### Results for crystals of space group Immm that contain oxygen: bulk modulus and Young's modulus

Below are 12 crystals of space group Immm that contain oxygen with their bulk modulus and Young's modulus. The values come from calculations with rigid-ion Morse, run in LAMMPS. The mean atomic mass is fixed by the formula. It is not an output of the calculations.

```
crystal	mean atomic mass (u)	bulk modulus (GPa)	Young's modulus (GPa)
Si3GeO8	23.74	294.63	380
TiSi2GeO8	25.39	280.53	343
ZrTiGe2O8	34.36	262.91	346
Zr3GeO8	39.52	260.50	303
Zr2GeSnO8	41.81	250.64	313
SiGe3Sn4O16	40.70	250.37	337
SiGeSn6O16	44.54	231.22	318
Mg2NiO3	25.88	176.12	264
Mg4CoO5	23.61	167.03	250
Ca2ZnO3	32.26	128.25	168
SrZn2O3	44.40	124.65	155
BaSr4O5	56.78	70.73	97
```

Where the bulk modulus is higher, the Young's modulus is mostly higher as well. One exception is Zr3GeO8 against SiGe3Sn4O16. Zr3GeO8 has the higher bulk modulus (260.50 GPa against 250.37 GPa), but its Young's modulus is lower: 303 GPa against 337 GPa.

The mean Young's modulus is 334 GPa for the 7 crystals that contain germanium and 187 GPa for the rest. The Young's modulus is highest for Si3GeO8 (380 GPa) and lowest for BaSr4O5 (97 GPa).